Using Quantum ESPRESSO 7.5 with PBEsol, the minimum optical phonon frequency, elastic constant C11 and density were calculated for 15 crystals of space group P3m1, and the table below gives the values.

| crystal | min. optical phonon at Γ (cm⁻¹) | C11 (GPa) | density (g/cm³) |
|---|---|---|---|
| HgCdTe2 | 22 | 60.5 | 6.82 |
| Mg2HgS3 | 34 | 87.7 | 4.07 |
| Cd2SeS | 37 | 78.4 | 5.27 |
| MgZnCd2O4 | 37 | 137.4 | 5.63 |
| AlGaTlP3 | 44 | 131.9 | 4.88 |
| Al2SbAs | 53 | 107.7 | 4.02 |
| BeHgS2 | 56 | 92.2 | 5.94 |
| GaAlAs2 | 60 | 130.4 | 4.49 |
| Ge3C | 64 | 137.8 | 5.62 |
| YAgS2 | 66 | 116.8 | 4.86 |
| MgSiSbN | 111 | 139.1 | 3.99 |
| ZrNbSi | 169 | 177.3 | 6.23 |
| TiWN | 176 | 488.8 | 11.41 |
| GaBN2 | 259 | 396.7 | 5.26 |
| B2PN | 266 | 463.5 | 3.18 |

The minimum optical phonon frequency spans from 22 cm⁻¹ for HgCdTe2 up to 266 cm⁻¹ for B2PN. In most cases, a crystal with a higher minimum optical phonon frequency also has a higher elastic constant C11. An exception to the tendency is found in BeHgS2 and MgZnCd2O4, where the minimum optical phonon frequency is higher for BeHgS2 (56 cm⁻¹ versus 37 cm⁻¹) while the elastic constant C11 of BeHgS2 is lower (92.2 GPa versus 137.4 GPa). Likewise, YAgS2 has a higher minimum optical phonon frequency than AlGaTlP3 (66 cm⁻¹ versus 44 cm⁻¹), while its elastic constant C11 is lower, with 116.8 GPa for YAgS2 against 131.9 GPa for AlGaTlP3.